For 14 crystals of two elements we calculated the density and volume per atom with vdW-DF, running VASP, and the results are summarised below. The mean atomic mass is not a calculated result but follows from the formula.

| crystal | density (g/cm³) | volume per atom (Å³) | mean atomic mass (u) |
|---|---|---|---|
| TiO (WC type) | 5.240 | 10.1 | 32 |
| SiC (P6_3mc) | 3.111 | 10.7 | 20 |
| TiSi2 (Fddd) | 3.896 | 14.8 | 35 |
| HfSi2 (Cmcm) | 7.600 | 17.1 | 78 |
| TaF3 (ReO3 type) | 5.448 | 18.1 | 59 |
| Li2Se (antifluorite) | 2.757 | 18.6 | 31 |
| GaP (wurtzite) | 3.851 | 21.7 | 50 |
| BeTe (zinc blende) | 4.794 | 23.7 | 68 |
| GaF (zinc blende) | 3.064 | 24.0 | 44 |
| HfS2 (CdI2 type) | 5.504 | 24.4 | 81 |
| SnS2 (CdI2 type) | 3.955 | 25.6 | 61 |
| YSb (rock salt) | 5.624 | 31.1 | 105 |
| GaSb (zinc blende) | 5.028 | 31.6 | 96 |
| InTe (rock salt) | 5.992 | 33.6 | 121 |

The largest volume per atom belongs to InTe (33.6 Å³), the smallest volume per atom to TiO (10.1 Å³). Crystals with a higher mean atomic mass tend to have a larger volume per atom as well.

One exception is HfSi2, whose mean atomic mass of 78 u is higher than the 44 u of GaF, whilst its volume per atom, 17.1 Å³, is smaller than 24.0 Å³. The 3 crystals that contain silicon have a mean volume per atom of 14.2 Å³, against 23.9 Å³ for the rest.